# Computed maximum shift of a host atom and gap between filled and empty levels for point defects in crystals that contain tellurium

The table that follows reports the maximum shift of a host atom and gap between filled and empty levels of 9 point defects in crystals that contain tellurium, each calculated with r2SCAN in the unnamed code.

```json
[
  {"crystal": "Mg2TeS", "crystal structure": "P3m1", "defect": "S vacancy, cell of 35 atoms", "max. shift of a host atom (Å)": 0.49, "gap between filled and empty levels (eV)": 1.826},
  {"crystal": "MgGaInTe4", "crystal structure": "I-4", "defect": "Ga-on-In antisite, cell of 35 atoms", "max. shift of a host atom (Å)": 0.16, "gap between filled and empty levels (eV)": 1.818},
  {"crystal": "MgZn6Te7", "crystal structure": "R3m", "defect": "Te interstitial, cell of 43 atoms", "max. shift of a host atom (Å)": 1.08, "gap between filled and empty levels (eV)": 1.768},
  {"crystal": "Zn5CdTe6", "crystal structure": "Cm", "defect": "Te vacancy (site 3 of 6), cell of 23 atoms", "max. shift of a host atom (Å)": 1.33, "gap between filled and empty levels (eV)": 1.554},
  {"crystal": "Si2Te", "crystal structure": "–", "defect": "Si-on-Te antisite, sheet, cell of 24 atoms", "max. shift of a host atom (Å)": 0.68, "gap between filled and empty levels (eV)": 0.028},
  {"crystal": "HgCdTe2", "crystal structure": "P3m1", "defect": "Cd vacancy, cell of 35 atoms", "max. shift of a host atom (Å)": 0.28, "gap between filled and empty levels (eV)": 0.000},
  {"crystal": "ScSbTe2Se", "crystal structure": "–", "defect": "Se-on-Sb antisite, sheet, cell of 35 atoms", "max. shift of a host atom (Å)": 0.26, "gap between filled and empty levels (eV)": 0.000},
  {"crystal": "Ag6TeO6", "crystal structure": "R-3", "defect": "Cu interstitial, cell of 27 atoms", "max. shift of a host atom (Å)": 1.12, "gap between filled and empty levels (eV)": 0.000},
  {"crystal": "MgZn5Te3S3", "crystal structure": "Pm", "defect": "Zn vacancy (site 5 of 5), cell of 23 atoms", "max. shift of a host atom (Å)": 0.20, "gap between filled and empty levels (eV)": 0.000}
]
```

Within this table, the gap between filled and empty levels and the maximum shift of a host atom show no clear relation to each other. Averaged over the 4 crystals that contain magnesium, the gap between filled and empty levels is 1.353 eV, compared with 0.316 eV for the remaining ones.